Below are 8 crystals of three elements with their density, mean nearest-neighbour distance and minimum direct gap. All values are calculated, with AM05 in VASP 6.6.1.

| crystal | structure | density (g/cm³) | mean nearest-neighbour distance (Å) | minimum direct gap (eV) |
|---|---|---|---|---|
| Ca3SbN | Pm-3m | 3.804 | 2.61 | 0.293 |
| B3PN2 | Imm2 | 3.317 | 1.64 | 0.434 |
| KLi2Sb | Heusler | 3.157 | 3.10 | 1.710 |
| TaAgO3 | cubic perovskite | 9.035 | 2.14 | 2.158 |
| NaTaO3 | cubic perovskite | 6.787 | 2.14 | 2.973 |
| Zr3HfO8 | Pm-3m | 7.457 | 2.18 | 3.363 |
| SrZrO3 | cubic perovskite | 5.314 | 2.24 | 3.574 |
| ZrHf3O8 | P-42m | 9.600 | 2.05 | 4.471 |

The minimum direct gap of ZrHf3O8, 4.471 eV, is the largest in the table, and that of Ca3SbN, 0.293 eV, is the smallest. As a rule, the minimum direct gap and the density rise together in this table, though not in every case. The tendency does not hold for SrZrO3 and TaAgO3. The minimum direct gap of SrZrO3 is larger (3.574 eV against 2.158 eV), but its density (5.314 g/cm³) is lower than that of TaAgO3 (9.035 g/cm³). The tendency likewise fails for KLi2Sb and Ca3SbN. With 1.710 eV, KLi2Sb has the larger minimum direct gap of the two (Ca3SbN: 0.293 eV), and still its density of 3.157 g/cm³ is lower than the 3.804 g/cm³ of Ca3SbN. A mean minimum direct gap of 3.308 eV is found for the 5 crystals that contain oxygen, against 0.812 eV for the remaining ones.